We calculate the band gaps of 8 crystals that contain lead. We use HSE06@PBE and run the calculations in GPAW 26.7.0. The table below shows the results. PBEsol provides the relaxed structures. The calculations here start from them. We list the mean atomic mass for comparison. It comes from the formula, not from the calculations.

| crystal | structure | mean atomic mass (u) | band gap (eV) |
|---|---|---|---|
| MgPbSe2 | P3m1 | 97 | 1.5 |
| Zn4Pb4SeS7 | Cm | 87 | 2.5 |
| CdPb2Cl6 | P-31m | 82 | 3.2 |
| SrPbNF | R3m | 82 | 2.4 |
| ZrHfPb2O6 | I4/m | 78 | 3.1 |
| BaNaRePbO6 | F-43m | 65 | 3.5 |
| MoPbO4 | I4_1/a | 61 | 3.8 |
| SiPbO4 | I-4 | 50 | 3.4 |

The table shows a trend. The mean atomic mass is usually lower in crystals whose band gap is larger. An exception is Zn4Pb4SeS7 against SrPbNF: Zn4Pb4SeS7 has the larger band gap of the two (2.5 eV against 2.4 eV), yet its mean atomic mass of 87 u is higher than that of SrPbNF (82 u). MgPbSe2 shows the smallest band gap, 1.5 eV. MoPbO4 shows the largest, 3.8 eV. The mean band gap is 3.5 eV for the 4 crystals that contain oxygen and 2.4 eV for all others.